Below are 7 crystals that contain magnesium with their density of states near the Fermi level and Fermi velocity, calculated with PBEsol using SIESTA. The geometries used here had been relaxed with r2SCAN first. No calculation was needed for the mean atomic mass. It is fixed by each formula.

| crystal | mean atomic mass (u) | DOS within 0.2 eV of the Fermi level (states/eV per atom) | mean Fermi velocity (×10⁵ m/s) |
|---|---|---|---|
| MgSc (CsCl type) | 34.63 | 1.250 | 3.075 |
| Mg2Ni (antifluorite) | 35.77 | 0.391 | 7.741 |
| Mg2Pb (CdI2 type) | 85.27 | 0.321 | 10.505 |
| MgAg2Au (Heusler) | 109.25 | 0.290 | 12.713 |
| MgAlAg2 (Heusler) | 66.76 | 0.207 | 13.212 |
| MgCdAg2 (Heusler) | 88.11 | 0.262 | 13.929 |
| MgInAg2 (Heusler) | 88.72 | 0.206 | 14.132 |

The density of states near the Fermi level is highest for MgSc (1.250 states/eV per atom) and lowest for MgInAg2 (0.206 states/eV per atom). Where the density of states near the Fermi level is higher, the Fermi velocity is usually lower. MgCdAg2 and MgAlAg2 go against this. MgCdAg2 has the higher density of states near the Fermi level (0.262 states/eV per atom against 0.207 states/eV per atom), yet its Fermi velocity is higher (13.929 ×10⁵ m/s against 13.212 ×10⁵ m/s). Crystals that contain silver (4 of them) average 0.241 states/eV per atom in density of states near the Fermi level, against 0.654 states/eV per atom for the remainder.